### Data brief on crystals of space group P3m1 that contain nitrogen: band gaps

This brief covers 11 crystals of space group P3m1 that contain nitrogen. The band gaps in the table come from my HSE06 calculations in PySCF. The geometries come from an earlier relaxation with r2SCAN. Unlike the other columns, the mean atomic mass follows from the formula alone.

```
crystal   mean atomic mass (u)  band gap (eV)
GaAlN2                   31.18           4.08
ScGa2BN4                 31.41           3.15
ScGaN2                   35.67           3.23
YGa2BN4                  36.90           2.63
YScGaN3                  40.93           1.82
YGaN2                    46.66           1.91
YScInN3                  48.45           2.14
In3BN4                   51.41           1.00
GaInN2                   53.14           1.23
ScIn3N4                  55.68           1.38
GaIn3N4                  58.78           0.83
```

- The largest band gap in the table belongs to GaAlN2, at 4.08 eV, and the smallest to GaIn3N4, at 0.83 eV.
- On the whole, a larger band gap mostly comes with a lower mean atomic mass here.
- Compare YScInN3 with YScGaN3: YScInN3 has the larger band gap (2.14 eV versus 1.82 eV), but a mean atomic mass (48.45 u) that is higher than that of YScGaN3 (40.93 u).
- The 5 crystals that contain indium have a mean band gap of 1.32 eV. The others average 2.80 eV.